**Comparing effective hole mass and band gap among crystals of three elements**

For 14 crystals of three elements, the effective hole mass and band gap were computed with optB88-vdW. The program used was CP2K. The table summarises the results. Before these calculations were made, the structures were relaxed with PBEsol. Unlike the other columns, the mean atomic mass does not come from the calculations but from the formula of each crystal.

```
crystal	hole mass (mₑ)	band gap (eV)	mean atomic mass (u)
LiGaTe2 (I-42d)	0.316	1.68	83.0
Sc5GaN6 (P2/m)	0.385	0.34	31.5
Zn5SeS4 (R3m)	0.394	1.58	53.4
HfSiC2 (P6_3mc)	0.407	1.08	57.6
GeSiC2 (R3m)	0.434	1.65	31.2
Hf4SeS7 (R3m)	0.478	0.49	84.8
Si4GeC5 (P3m1)	0.577	1.81	24.5
Al3P2N (Cmc2_1)	0.641	2.08	26.2
LiInCl2 (P4/mmm)	0.802	1.65	48.2
LiInO2 (P4_12_12)	1.217	1.80	38.4
TiAg4S4 (I-42m)	1.277	1.32	67.5
Si3GeO8 (Immm)	1.328	3.84	23.7
LiGaO2 (P4_12_12)	1.736	3.32	27.2
Y3TaO7 (C222_1)	1.873	3.59	50.9
```

Among these crystals, the effective hole mass is largest for Y3TaO7 and smallest for LiGaTe2, with values of 1.873 mₑ and 0.316 mₑ respectively. There is a general tendency for the band gap to be larger where the effective hole mass is larger. The tendency does not hold for every pair. Compare Hf4SeS7 and LiGaTe2: Hf4SeS7 has the larger effective hole mass (0.478 mₑ against 0.316 mₑ), while its band gap is smaller (0.49 eV against 1.68 eV). Of the crystals in the table, 4 contain oxygen. Their mean effective hole mass is 1.538 mₑ, whereas the remaining crystals have a mean of 0.571 mₑ.